A table of Fermi velocity, density of states near the Fermi level and volume per atom for crystals of two elements

What the table holds is the Fermi velocity, density of states near the Fermi level and volume per atom of 18 crystals of two elements, and every value comes from an SCAN calculation run in VASP 6.6.1.

```
crystal	structure	mean Fermi velocity (×10⁵ m/s)	DOS within 0.2 eV of the Fermi level (states/eV per atom)	volume per atom (Å³)
SrTl	CsCl type	8.67	0.526	32.7
LuHg	CsCl type	7.36	0.473	22.9
SiSn	I-4m2	13.00	0.380	21.5
ScTa	P4/mmm	3.79	1.002	19.7
MgAg3	Cu3Au type	12.77	0.272	17.1
NiSb	NiAs type	7.23	0.450	16.8
MgAu3	Cu3Au type	10.51	0.310	16.7
TaAl2	P6/mmm	4.27	0.623	15.8
WMo	Cmme	7.75	0.486	15.5
TiGa	P4/mmm	4.91	0.590	15.4
Li3As	Cu3Au type	4.65	0.449	15.3
Al2Si	CdI2 type	13.72	0.382	15.3
RuW	P4/nmm	4.40	1.001	14.4
CuPt2	I4/mmm	3.77	1.130	13.7
Cu3As	Cu3Au type	9.65	0.271	12.4
Fe3Ge	Cu3Au type	4.97	0.428	12.1
FeNi	P4/mmm	5.47	0.576	11.0
FeNi3	Cu3Au type	3.98	0.575	10.7
```

As a rough rule in this table, a higher Fermi velocity goes along with a lower density of states near the Fermi level, with some exceptions. One exception is SrTl against Fe3Ge: SrTl has the higher Fermi velocity (8.67 ×10⁵ m/s against 4.97 ×10⁵ m/s), yet its density of states near the Fermi level is higher, 0.526 states/eV per atom against 0.428 states/eV per atom.

Look also at Al2Si and Cu3As. With 13.72 ×10⁵ m/s against 9.65 ×10⁵ m/s, Al2Si has the higher Fermi velocity, but its density of states near the Fermi level of 0.382 states/eV per atom is higher than the 0.271 states/eV per atom of Cu3As, so this pair breaks the tendency as well. If we look down the density of states near the Fermi level column, CuPt2 has the highest density of states near the Fermi level, 1.130 states/eV per atom, while Cu3As has the lowest density of states near the Fermi level, 0.271 states/eV per atom.